# Minimum direct gap, maximum zone-centre phonon frequency without LO shift, mean nearest-neighbour distance and minimum optical phonon frequency for a set of crystals of space group P4/nmm

The table below lists the minimum direct gap, maximum zone-centre phonon frequency without LO shift, mean nearest-neighbour distance and minimum optical phonon frequency of 7 crystals of space group P4/nmm, as calculated with PBE+D3(BJ) in GPAW.

```
crystal  minimum direct gap (eV)  max. phonon at Γ, no LO shift (cm⁻¹)  mean nearest-neighbour distance (Å)  min. optical phonon at Γ (cm⁻¹)
SnPbO2                     1.707                                   484                                 2.29                               39
BiClO                      2.968                                   467                                 2.57                               68
PbO                        2.209                                   399                                 2.33                               81
CuCl                       0.904                                   249                                 2.39                               45
CuBr                       0.906                                   173                                 2.52                               64
CuI                        1.493                                   159                                 2.66                               27
AgI                        1.224                                   124                                 2.89                               36
```

In this set, the mean nearest-neighbour distance is largest for AgI and smallest for SnPbO2, with values of 2.89 Å and 2.29 Å. As a rule, the crystals with the higher maximum zone-centre phonon frequency without LO shift are those with the smaller mean nearest-neighbour distance. This does not hold for BiClO and CuCl. The maximum zone-centre phonon frequency without LO shift of BiClO is higher (467 cm⁻¹ against 249 cm⁻¹), but its mean nearest-neighbour distance is larger (2.57 Å against 2.39 Å). Along CuCl 2.39 Å, CuBr 2.52 Å, CuI 2.66 Å, where only one element moves down its group, each step is accompanied by a rise in the mean nearest-neighbour distance.